## Calculated formation energy and minimum direct gap for crystals of space group Cmmm

The following formation energy and minimum direct gap of 14 crystals of space group Cmmm were calculated with VASP 6.6.1 at the LDA level. Mean atomic masses are taken from the formulas, not from the calculations.

```
crystal     formation energy (eV/atom)  mean atomic mass (u)  minimum direct gap (eV)
Al3InN4                          -1.08                 31.47                     3.18
SrZr2PbO6                        -3.26                 57.33                     3.06
Ta2O5                            -3.19                 63.13                     2.67
HfSn2Pb3O9                       -2.12                 78.77                     2.61
Sr3ZrTi2O9                       -3.60                 39.59                     2.45
K2WSnF12                         -2.85                 38.05                     2.23
HfTiO4                           -3.66                 48.39                     2.22
ZrTi3O8                          -3.52                 30.23                     2.05
HfTi2Pb3O9                       -2.74                 69.32                     2.00
SnTeO4                           -1.58                 51.72                     1.83
GeTeO4                           -1.51                 44.04                     1.69
ZrSiO4                           -3.29                 30.55                     1.34
Y3InN4                           -1.57                 54.70                     0.72
NbSbO4                           -2.33                 46.44                     0.32
```

Among these crystals, the largest minimum direct gap belongs to Al3InN4 and the smallest minimum direct gap to NbSbO4. The table gives no sign of a systematic relation between minimum direct gap and mean atomic mass.